Using GFN1-xTB in tblite 0.8.0, we calculated the maximum gap near the Fermi level and maximum shift of a host atom of 12 point defects in crystals that contain selenium, and the results are collected in the table below.

| crystal | crystal structure | defect | max. gap near the Fermi level (eV) | max. shift of a host atom (Å) |
|---|---|---|---|---|
| WSeS | P-6m2 | S interstitial, cell of 37 atoms | 0.76 | 1.551 |
| W3MoSe6S2 | P3m1 | O interstitial, cell of 37 atoms | 0.84 | 1.434 |
| W3MoSeS7 | P3m1 | Se interstitial, cell of 49 atoms | 0.37 | 1.289 |
| WSe2 | P6_3/mmc | F interstitial, +2.4% biaxial strain in the (0001) plane, cell of 25 atoms | 0.87 | 1.016 |
| W2SeS3 | P3m1 | F interstitial, cell of 25 atoms | 1.47 | 0.987 |
| WMoSe3S | Cm | Se interstitial, cell of 25 atoms | 0.58 | 0.984 |
| Mo2SeS3 | P3m1 | Se interstitial, cell of 25 atoms | 0.41 | 0.911 |
| W3MoSe8 | Pmm2 | O interstitial, cell of 25 atoms | 0.35 | 0.645 |
| W4SeS7 | Cm | S vacancy (site 5 of 7), cell of 23 atoms | 0.29 | 0.077 |
| PtSeS | – | Pt-on-S antisite, sheet, cell of 36 atoms | 1.17 | 0.058 |
| MoSeS | – | Se-on-S antisite, sheet, cell of 36 atoms | 1.26 | 0.046 |
| W3MoSe4S4 | P3m1 | S-on-Se antisite (site 3 of 4), cell of 36 atoms | 1.35 | 0.032 |

As far as this table goes, the maximum gap near the Fermi level and the maximum shift of a host atom seem to be unrelated. No crystal in the table has a maximum gap near the Fermi level above that of the F interstitial in W2SeS3, which comes to 1.47 eV, and none falls below that of the S vacancy in W4SeS7, at 0.29 eV.